Calculated net spin moments per atom of crystals that contain chlorine

For 9 crystals that contain chlorine, the net spin moments per atom were calculated with LDA using FLEUR MaX-R8.1 and are given below. The crystal structures were relaxed beforehand with PBEsol. Mean atomic masses are obtained from the chemical formula, not from the calculations.

```json
[
  {"crystal": "DyTl2CuCl6 (Fm-3m)", "net moment per atom (μB)": 0.5, "mean atomic mass (u)": 84.8},
  {"crystal": "Cs2KHoCl6 (Fm-3m)", "net moment per atom (μB)": 0.4, "mean atomic mass (u)": 68.3},
  {"crystal": "CsNiCl3 (P6_3/mmc)", "net moment per atom (μB)": 0.4, "mean atomic mass (u)": 59.6},
  {"crystal": "Cs2DyCuCl6 (Fm-3m)", "net moment per atom (μB)": 0.5, "mean atomic mass (u)": 70.5},
  {"crystal": "Ce2AsICl2 (P4mm)", "net moment per atom (μB)": 0.3, "mean atomic mass (u)": 92.2},
  {"crystal": "VCl2 (fluorite)", "net moment per atom (μB)": 1.0, "mean atomic mass (u)": 40.6},
  {"crystal": "Rb2DyCuCl6 (Fm-3m)", "net moment per atom (μB)": 0.5, "mean atomic mass (u)": 61.0},
  {"crystal": "CsCuCl3 (P6_3/mmc)", "net moment per atom (μB)": 0.0, "mean atomic mass (u)": 60.6},
  {"crystal": "GdCl3 (P6_3/m)", "net moment per atom (μB)": 1.8, "mean atomic mass (u)": 65.9}
]
```

Of the crystals listed, GdCl3 has the largest net spin moment per atom (1.8 μB) and CsCuCl3 the smallest (0.0 μB). No clear link between the mean atomic mass and the net spin moment per atom is apparent in these data. Of the crystals in the table, 4 contain caesium. Their mean net spin moment per atom is 0.3 μB, while the others average 0.8 μB.